## Crystals of space group R3m: elastic constant C12, elastic constant C44 and longitudinal speed of sound

For 14 crystals of space group R3m, the elastic constant C12, elastic constant C44 and longitudinal speed of sound were calculated with SevenNet-0 in SevenNet 0.13.0 and are given in the table.

| crystal | C12 (GPa) | C44 (GPa) | longitudinal speed of sound (km/s) |
|---|---|---|---|
| GaIn3Sb2P2 | 30.8 | 14.2 | 3.5 |
| Cd2TeSe | 28.3 | 9.3 | 3.0 |
| ZrMoCN | 196.9 | 58.8 | 6.0 |
| In2SbP | 29.2 | 9.8 | 3.3 |
| ZnBe2Cd2Te5 | 34.2 | 10.9 | 3.4 |
| In7Cu4Sb | 48.8 | 10.2 | 3.1 |
| ZnCdO2 | 79.7 | 20.0 | 4.9 |
| Cd3PbTe4 | 25.8 | 5.5 | 2.7 |
| Zr2Hf2NbN5 | 214.2 | 123.1 | 6.4 |
| LiAlSe2 | 32.0 | 12.6 | 4.0 |
| GaIn6N7 | 82.6 | 44.1 | 5.3 |
| Al3Ga2As5 | 44.1 | 27.7 | 5.0 |
| Al2In3As4P | 41.5 | 14.5 | 4.1 |
| TiMoCN | 251.6 | 70.0 | 6.9 |

Elastic constant C44 and elastic constant C12 tend to rise together in this table. GaIn3Sb2P2 goes against this: its elastic constant C44 is higher than that of In7Cu4Sb (14.2 GPa against 10.2 GPa), yet its elastic constant C12 is lower (30.8 GPa against 48.8 GPa). Elastic constant C12 ranges from 25.8 GPa for Cd3PbTe4 to 251.6 GPa for TiMoCN.

Whether each of these crystals can be made is not shown by such calculations. Some of them exist only on paper.